Calculated volume per atom and lattice parameter c for crystals of the NiAs type

Below are the volume per atom and lattice parameter c of 15 crystals of the NiAs type. The calculations used revTPSS as implemented in VASP 6.6.1. Mean atomic masses need no calculation of the kind above. They are read off the chemical formula.

| crystal | volume per atom (Å³) | c (Å) | mean atomic mass (u) |
|---|---|---|---|
| NiAs | 13.84 | 4.955 | 67 |
| FeS | 12.00 | 5.057 | 44 |
| GaN | 9.69 | 5.063 | 42 |
| WSb | 21.10 | 5.182 | 153 |
| MoSb | 20.91 | 5.231 | 109 |
| PtSn | 19.91 | 5.444 | 157 |
| PtBi | 22.59 | 5.484 | 202 |
| ZnPt | 16.10 | 5.521 | 130 |
| MnSb | 19.40 | 5.521 | 88 |
| AuSn | 22.45 | 5.539 | 158 |
| CrSb | 19.63 | 5.793 | 87 |
| SiGe | 17.57 | 5.817 | 50 |
| InSn | 28.16 | 6.575 | 117 |
| InSb | 27.74 | 7.335 | 118 |
| PbTe | 34.91 | 7.915 | 167 |

The lattice parameter c ranges from 4.955 Å for NiAs to 7.915 Å for PbTe. Crystals with a larger volume per atom mostly have a larger lattice parameter c as well.

WSb and SiGe go against this tendency. WSb has the larger volume per atom (21.10 Å³ against 17.57 Å³), yet its lattice parameter c is smaller: 5.182 Å against 5.817 Å. In the series CrSb 5.793 Å, MoSb 5.231 Å, WSb 5.182 Å, one element moves down its group and the lattice parameter c falls at each step.